## Selected crystals of space group P2/m and their calculated transverse speed of sound and longitudinal speed of sound

The table below lists the transverse speed of sound and longitudinal speed of sound of 11 crystals of space group P2/m. All values were calculated with PET-MAD-S 1.6 in UPET.

| crystal | transverse speed of sound (km/s) | longitudinal speed of sound (km/s) |
|---|---|---|
| Sc5InN6 | 5.34 | 8.70 |
| ZrTi2MoC4 | 5.04 | 8.60 |
| Sc3Ga2InN6 | 4.56 | 7.94 |
| YSc2InN4 | 4.56 | 7.62 |
| Ta2NbWO8 | 3.34 | 6.54 |
| Ti2NbSi2Ge | 2.99 | 5.84 |
| Mg2AlIn | 2.57 | 4.71 |
| TaNbRe2 | 2.18 | 4.17 |
| CaCuAuSn2 | 1.63 | 3.50 |
| Pb2SeS | 1.79 | 3.31 |
| GeBiTe2 | 1.54 | 3.15 |

A higher longitudinal speed of sound is, for the most part, accompanied by a higher transverse speed of sound. One deviation concerns CaCuAuSn2 and Pb2SeS. The longitudinal speed of sound is higher for CaCuAuSn2, at 3.50 km/s against 3.31 km/s, but the transverse speed of sound of CaCuAuSn2, 1.63 km/s, is lower than that of Pb2SeS, 1.79 km/s.